# Crystals that contain oxygen: formation energy and volume per atom

This table covers 12 crystals that contain oxygen. The columns give formation energy and volume per atom, calculated with rev-vdW-DF2 in VASP.

| crystal | structure | formation energy (eV/atom) | volume per atom (Å³) |
|---|---|---|---|
| Cr2SI2O | Pmm2 | -0.8891 | 22.9 |
| Mo3Se4O5 | Amm2 | -1.1179 | 21.1 |
| Cd3Sn5O8 | Fmm2 | -1.2107 | 17.7 |
| CuPbO2 | P4mm | -0.9055 | 14.9 |
| MgSnO3 | P4mm | -1.9148 | 13.9 |
| MnSeO4 | Cmcm | -1.0066 | 13.1 |
| TiTaSn2O6 | Pmm2 | -2.3580 | 13.0 |
| ZnCdO2 | P4/mmm | -1.0772 | 12.3 |
| NbWO4 | P-3m1 | -2.2348 | 11.9 |
| YTaO4 | P-4m2 | -3.2927 | 11.5 |
| MoO2 | rutile | -1.9415 | 11.5 |
| TaAlO4 | P-4m2 | -2.9579 | 9.9 |

Sorted by volume per atom, the crystals show a mostly rising formation energy. A crystal with a larger volume per atom usually has a higher formation energy. Cd3Sn5O8 and MnSeO4 break the trend. The volume per atom is larger for Cd3Sn5O8 (17.7 Å³) than for MnSeO4 (13.1 Å³). The formation energy is lower for Cd3Sn5O8 (-1.2107 eV/atom) than for MnSeO4 (-1.0066 eV/atom). MgSnO3 and ZnCdO2 form a further exception. MgSnO3 has the larger volume per atom (13.9 Å³, with 12.3 Å³ for ZnCdO2). Its formation energy is nevertheless lower (-1.9148 eV/atom, with -1.0772 eV/atom for ZnCdO2). The volume per atom is almost equal for MnSeO4 (13.1 Å³) and TiTaSn2O6 (13.0 Å³). The formation energy is not: -1.0066 eV/atom for MnSeO4, -2.3580 eV/atom for TiTaSn2O6. The mean formation energy is -2.8695 eV/atom for the 3 crystals that contain tantalum. It is -1.3665 eV/atom for the rest. Cr2SI2O has the highest formation energy in the table, -0.8891 eV/atom. The lowest formation energy belongs to YTaO4, with -3.2927 eV/atom.